Computed values for nitrogen-doped crystals: maximum atomic spin moment, distance to the site's neighbours and gap between filled and empty levels

Here we have 16 nitrogen-doped crystals. For each one the table gives the maximum atomic spin moment, distance to the site's neighbours and gap between filled and empty levels. These are calculated values, from PBEsol runs in the unnamed plane-wave code.

<table>
<tr><th>crystal</th><th>crystal structure</th><th>defect</th><th>max. spin moment of an atom (μB)</th><th>mean distance to neighbours (Å)</th><th>gap between filled and empty levels (eV)</th></tr>
<tr><td>CsBe2BO3F2</td><td>R32</td><td>N-doped, cell of 36 atoms</td><td>0.4</td><td>1.4455</td><td>1.3</td></tr>
<tr><td>K3NbO8</td><td>I-42m</td><td>N-doped, cell of 24 atoms</td><td>0.3</td><td>1.3564</td><td>1.3</td></tr>
<tr><td>GeSnO4</td><td>P2/c</td><td>N-doped, cell of 24 atoms</td><td>0.6</td><td>2.0402</td><td>1.2</td></tr>
<tr><td>ScAl3O6</td><td>R3</td><td>N-doped, cell of 40 atoms</td><td>0.5</td><td>2.0257</td><td>1.0</td></tr>
<tr><td>TiO2</td><td>Pbcn</td><td>N-doped, cell of 24 atoms</td><td>0.5</td><td>2.0012</td><td>0.7</td></tr>
<tr><td>LiNbO3</td><td>R-3</td><td>N-doped, cell of 40 atoms</td><td>0.5</td><td>2.1403</td><td>0.6</td></tr>
<tr><td>ZrO2</td><td>rutile</td><td>N-doped, cell of 24 atoms</td><td>0.6</td><td>2.1500</td><td>0.6</td></tr>
<tr><td>K6Si2O7</td><td>P2_1/c</td><td>N-doped, cell of 30 atoms</td><td>0.5</td><td>1.7275</td><td>0.5</td></tr>
<tr><td>Sc2AlGaO6</td><td>Cm</td><td>N-doped, cell of 40 atoms</td><td>0.5</td><td>2.0543</td><td>0.5</td></tr>
<tr><td>La5YO9</td><td>Cm</td><td>N-doped, cell of 30 atoms</td><td>0.6</td><td>2.4582</td><td>0.5</td></tr>
<tr><td>CdSnO3</td><td>R-3</td><td>N-doped, cell of 40 atoms</td><td>0.6</td><td>2.1501</td><td>0.5</td></tr>
<tr><td>BaTiO3</td><td>R3m</td><td>N-doped, cell of 35 atoms</td><td>0.5</td><td>1.9985</td><td>0.4</td></tr>
<tr><td>Ba2ZrTiO6</td><td>P4mm</td><td>N-doped, cell of 40 atoms</td><td>0.5</td><td>1.9018</td><td>0.0</td></tr>
<tr><td>GaCuW2O8</td><td>P2</td><td>N-doped, cell of 24 atoms</td><td>0.4</td><td>1.9124</td><td>0.0</td></tr>
<tr><td>InGaZnO4</td><td>R3m</td><td>N-doped, cell of 28 atoms</td><td>0.4</td><td>2.1296</td><td>0.0</td></tr>
<tr><td>MgO</td><td>rock salt</td><td>N-doped, cell of 32 atoms</td><td>0.5</td><td>2.1290</td><td>0.0</td></tr>
</table>

Which crystal has the largest distance to the site's neighbours? It is N-doped La5YO9, at 2.4582 Å. The smallest belongs to N-doped K3NbO8, at 1.3564 Å. Now compare distance to the site's neighbours and maximum atomic spin moment. Crystals with a larger distance to the site's neighbours mostly have a larger maximum atomic spin moment as well. This is a tendency, not a strict rule. Not every pair follows the trend. For N-doped InGaZnO4 the distance to the site's neighbours is 2.1296 Å and the maximum atomic spin moment is 0.4 μB. For N-doped K6Si2O7 they are 1.7275 Å and 0.5 μB. So N-doped InGaZnO4 has the larger distance to the site's neighbours, but its maximum atomic spin moment is smaller. N-doped CdSnO3 and N-doped InGaZnO4 have nearly equal distance to the site's neighbours, 2.1501 Å and 2.1296 Å. Yet for N-doped CdSnO3 the maximum atomic spin moment is 0.6 μB, and for N-doped InGaZnO4 it is 0.4 μB.